Calculated entropy at 298 K and volume per atom for crystals that contain germanium

The table lists the entropy at 298 K and volume per atom of 9 crystals that contain germanium, calculated with PBEsol in VASP 6.6.1.

```
crystal             entropy at 298 K (J/(K·mol of atoms))  volume per atom (Å³)
Ca3Ga3GeSn2H3 (R3)                                     29                18.719
SrCd2Ge2 (I4/mmm)                                      46                23.314
BaSr2Al3Ge3H3 (R3)                                     26                19.418
SrNi2Ge2 (I4/mmm)                                      36                17.350
Be2GeSnP4 (I-4)                                        21                18.384
GeC7 (P-43m)                                            6                 7.148
SiGe2Pb (P-4m2)                                        36                25.829
Mg4SiGe (P4/mmm)                                       28                21.252
ZnGeO3 (R-3)                                           18                 9.940
```

- On the whole, the entropy at 298 K rises with the volume per atom.
- BaSr2Al3Ge3H3 and SrNi2Ge2 run against this: BaSr2Al3Ge3H3 has the larger volume per atom (19.418 Å³ against 17.350 Å³), yet its entropy at 298 K is lower, 26 J/(K·mol of atoms) against 36 J/(K·mol of atoms).
- Averaged over the 3 crystals that contain strontium, the entropy at 298 K is 36 J/(K·mol of atoms). The remaining crystals average 23 J/(K·mol of atoms).
- Values of entropy at 298 K range from 6 J/(K·mol of atoms) for GeC7 to 46 J/(K·mol of atoms) for SrCd2Ge2.

Not all of these crystals need be makeable, as calculations of this kind do not show that, and some exist only on paper.